## Band gap and mean nearest-neighbour distance across crystals of space group Cm

This page lists the band gap and mean nearest-neighbour distance of 8 crystals of space group Cm. I calculated all values with PBE in VASP.

```
crystal	band gap (eV)	mean nearest-neighbour distance (Å)
Mg3Zn5O8	1.7	1.967
MgSnO3	1.1	2.007
IrTeSe	0.0	2.565
Lu3GaO6	3.0	2.045
Nb2AsP	0.0	2.561
AlIn4As5	0.0	2.616
Ca3Ti2SnO9	2.8	1.990
Ga2In3As3N2	0.0	2.239
```

Sorting by mean nearest-neighbour distance puts the crystals roughly, but not exactly, in order of falling band gap. One exception is Lu3GaO6: its mean nearest-neighbour distance is larger than that of Mg3Zn5O8 (2.045 Å against 1.967 Å), yet its band gap is larger (3.0 eV against 1.7 eV). Averaged over the 4 crystals that contain oxygen, the band gap is 2.1 eV, against 0.0 eV for the rest. With almost equal mean nearest-neighbour distances, 2.007 Å for MgSnO3 and 1.990 Å for Ca3Ti2SnO9, the two still differ clearly in band gap: 1.1 eV against 2.8 eV.